This table covers 10 crystals that contain germanium. The columns give densities of states near the Fermi level, calculated with TPSS in VASP 6.6.1. Before these calculations, the structures had been relaxed with PBEsol. The column for mean atomic mass is not a result of the calculations. It is taken from the formula.

<table>
<tr><th>crystal</th><th>mean atomic mass (u)</th><th>DOS within 0.2 eV of the Fermi level (states/eV per atom)</th></tr>
<tr><td>CsGe (Cmcm)</td><td>102.8</td><td>0.62</td></tr>
<tr><td>NbCrGe (P-62m)</td><td>72.5</td><td>0.56</td></tr>
<tr><td>NaGe2 (CdI2 type)</td><td>56.1</td><td>0.44</td></tr>
<tr><td>GeSnSbCl (Amm2)</td><td>87.1</td><td>0.44</td></tr>
<tr><td>Li4InAgGe2 (R-3m)</td><td>49.5</td><td>0.31</td></tr>
<tr><td>Pd4Si3Ge (R3)</td><td>72.8</td><td>0.29</td></tr>
<tr><td>Zr2SiGe (Pmn2_1)</td><td>70.8</td><td>0.23</td></tr>
<tr><td>Si4Ge3C (Amm2)</td><td>42.8</td><td>0.12</td></tr>
<tr><td>Si5GeC4 (P3m1)</td><td>26.1</td><td>0.12</td></tr>
<tr><td>Si7Ge (R3)</td><td>33.7</td><td>0.10</td></tr>
</table>

CsGe has the highest density of states near the Fermi level in the table, 0.62 states/eV per atom. The lowest density of states near the Fermi level belongs to Si7Ge, with 0.10 states/eV per atom. Sorted by mean atomic mass, the crystals show a mostly rising density of states near the Fermi level. A crystal with a higher mean atomic mass usually has a higher density of states near the Fermi level.

Pd4Si3Ge and NaGe2 break the trend. The mean atomic mass is higher for Pd4Si3Ge (72.8 u) than for NaGe2 (56.1 u). The density of states near the Fermi level is lower for Pd4Si3Ge (0.29 states/eV per atom) than for NaGe2 (0.44 states/eV per atom). Zr2SiGe and Li4InAgGe2 likewise do not follow the tendency. For Zr2SiGe, the mean atomic mass is 70.8 u. For Li4InAgGe2, it is 49.5 u. The density of states near the Fermi level is 0.23 states/eV per atom for Zr2SiGe and 0.31 states/eV per atom for Li4InAgGe2. So Zr2SiGe has the higher mean atomic mass, but its density of states near the Fermi level is lower. For the 5 crystals that contain silicon, the density of states near the Fermi level averages 0.17 states/eV per atom. For the remaining crystals it averages 0.47 states/eV per atom.